## Results for films that contain selenium: electron affinity, minimum direct gap and surface energy

The electron affinity, minimum direct gap and surface energy of 9 films that contain selenium were computed in the unnamed plane-wave code at the r2SCAN+D3(BJ)-ATM level and are listed here.

```
crystal	crystal structure	film	electron affinity (eV)	minimum direct gap (eV)	surface energy (J/m²)
RuPSe(010)	P2_1/c	5.9 Å	4.7	0.435	1.439
InAgSe2(110)	I-42d	10.7 Å	4.5	1.346	0.442
Nb2Se3(010)	P2_1/m	5.2 Å	4.5	0.356	0.911
In2AgAsSe2(100)	I-4m2	4.3 Å	4.2	0.588	0.469
AlCuSe2(110)	I-42d	8.0 Å	3.8	1.966	0.600
Bi2SeO6(110)	Ccce	8.0 Å	3.7	3.143	0.405
CuBSe2(110)	I-42d	3.7 Å	3.7	2.272	0.343
SrAlGaSe4(100)	P4/nbm	7.7 Å	3.5	2.961	0.343
Rb2Se(110)	antifluorite	5.7 Å	1.2	2.103	0.268
```

Of all entries, RuPSe(010) reaches the highest surface energy (1.439 J/m²) and Rb2Se(110) the lowest (0.268 J/m²). Crystals with a higher surface energy mostly have a larger electron affinity as well. Compare AlCuSe2(110) with InAgSe2(110): the surface energy is 0.600 J/m² against 0.442 J/m², while the electron affinity is 3.8 eV against 4.5 eV, so AlCuSe2(110) has the smaller electron affinity despite the higher surface energy.